We calculated the minimum direct gaps of 9 crystals that contain sulfur. The method was LDA, and the program was VASP. We did not relax the structures again. They had been relaxed with PBEsol before. The mean atomic mass needs no calculation. The formula fixes it.

| crystal | structure | minimum direct gap (eV) | mean atomic mass (u) |
|---|---|---|---|
| Zn3SeS2 | Imm2 | 1.6 | 56.5 |
| Al2CS | R3m | 1.7 | 24.5 |
| Pb2TeS | Pmmn | 0.2 | 143.5 |
| Zr2Pb3S7 | I4/mmm | 0.9 | 85.7 |
| Hf2Pb3S7 | I4/mmm | 1.1 | 100.2 |
| InAuS3 | Cc | 1.5 | 81.6 |
| ZnS | R3m | 2.0 | 48.7 |
| ZnS | zinc blende | 2.0 | 48.7 |
| Cd4SnS6 | Cc | 1.0 | 69.2 |

Group the crystals that contain lead. There are 3 of them, with a mean minimum direct gap of 0.7 eV. The others average 1.6 eV. As a rule, the minimum direct gap is smaller where the mean atomic mass is higher. The rule does not always hold. Al2CS and ZnS (R3m) are a counterexample. With 48.7 u against 24.5 u, ZnS (R3m) has the higher mean atomic mass. But its minimum direct gap is larger: 2.0 eV, against 1.7 eV for Al2CS.